For 7 crystals with the cubic perovskite structure that contain fluorine, the maximum atomic spin moment and band gap were obtained from PBE calculations in SIESTA 5.4.2 and are collected in the following table. The crystal structures had been relaxed beforehand with PBEsol. The mean atomic mass in the table is not a result of the calculations but follows directly from the chemical formula. Band gaps calculated with PBE are usually smaller than measured ones.

| crystal | mean atomic mass (u) | max. spin moment of an atom (μB) | band gap (eV) |
|---|---|---|---|
| KMnF3 | 30 | 4.52 | 2.625 |
| MnTlF3 | 63 | 4.54 | 1.993 |
| RbVF3 | 39 | 2.65 | 1.787 |
| NaMnF3 | 27 | 4.50 | 1.261 |
| RbFeF3 | 40 | 3.58 | 0.000 |
| MnAgF3 | 44 | 4.40 | 0.000 |
| RbCoF3 | 40 | 2.58 | 0.000 |

Crystals with a larger band gap tend to have a larger maximum atomic spin moment as well. This tendency does not hold for RbVF3 and MnAgF3. Although RbVF3 has the larger band gap of the two (1.787 eV against 0.000 eV), its maximum atomic spin moment, 2.65 μB, is smaller than that of MnAgF3, 4.40 μB.